### Selenium-doped crystals that contain sulfur: change in volume per atom and gap between filled and empty levels

The change in volume per atom and gap between filled and empty levels given here for 12 selenium-doped crystals that contain sulfur are computed values. They come from r2SCAN calculations carried out with VASP 6.6.1.

```
crystal     crystal structure                      defect  change in volume (%)  gap between filled and empty levels (eV)
MgS                    P6_3mc  Se-doped, cell of 48 atoms                  0.61                                     3.998
K2S              antifluorite  Se-doped, cell of 24 atoms                  1.42                                     2.695
MgCdS2                   P3m1  Se-doped, cell of 36 atoms                  0.78                                     2.467
ZnGaPS                    R3m  Se-doped, cell of 28 atoms                  1.04                                     2.257
CdS2                     Pa-3  Se-doped, cell of 24 atoms                  1.04                                     1.504
Ag3PS4                 Pmn2_1  Se-doped, cell of 32 atoms                  0.12                                     1.468
ZrSn3S8                  R-3m  Se-doped, cell of 24 atoms                  0.95                                     0.956
Zn3CdTeS3                P3m1  Se-doped, cell of 32 atoms                 -1.56                                     0.905
CuCSN                  P6_3mc  Se-doped, cell of 32 atoms                  2.13                                     0.000
Zr3HfSi4S4               I4mm  Se-doped, cell of 24 atoms                  1.16                                     0.000
CoAsS                   P2_13  Se-doped, cell of 24 atoms                  0.57                                     0.000
ZrSiS                  P4/nmm  Se-doped, cell of 24 atoms                  1.19                                     0.000
```

The change in volume per atom of Se-doped CuCSN is the largest in this set, at 2.13 %. At the other end, Se-doped Zn3CdTeS3 has a change in volume per atom of -1.56 %. The data give no sign of a systematic connection between change in volume per atom and gap between filled and empty levels.